Calculations with PBEsol in VASP 6.6.1 give the mean nearest-neighbour distance and band gap of the 8 sheets that contain molybdenum shown in the table.

| crystal | mean nearest-neighbour distance (Å) | band gap (eV) |
|---|---|---|
| WMo2Se6 | 2.518 | 1.6 |
| WMoTeSe2S | 2.486 | 1.5 |
| Mo3Te3SeS2 | 2.518 | 1.3 |
| PtMoTeSe3 | 2.499 | 0.2 |
| NbMoS4 | 2.410 | 0.0 |
| TaMo2TeSeS4 | 2.451 | 0.0 |
| Nb3MoO8 | 2.043 | 0.0 |
| NbWMoSe3S3 | 2.446 | 0.0 |

Compare Mo3Te3SeS2 and PtMoTeSe3. Their mean nearest-neighbour distances are close (2.518 Å and 2.499 Å), while their band gaps are not (1.3 eV and 0.2 eV). Crystals with a larger mean nearest-neighbour distance tend to have a larger band gap as well. Compare Mo3Te3SeS2 and WMoTeSe2S: the mean nearest-neighbour distance is 2.518 Å for Mo3Te3SeS2 and 2.486 Å for WMoTeSe2S, so Mo3Te3SeS2 has the larger mean nearest-neighbour distance. Its band gap, however, is smaller: 1.3 eV against 1.5 eV. The 3 crystals that contain niobium have a mean band gap of 0.0 eV. The others have a mean of 0.9 eV.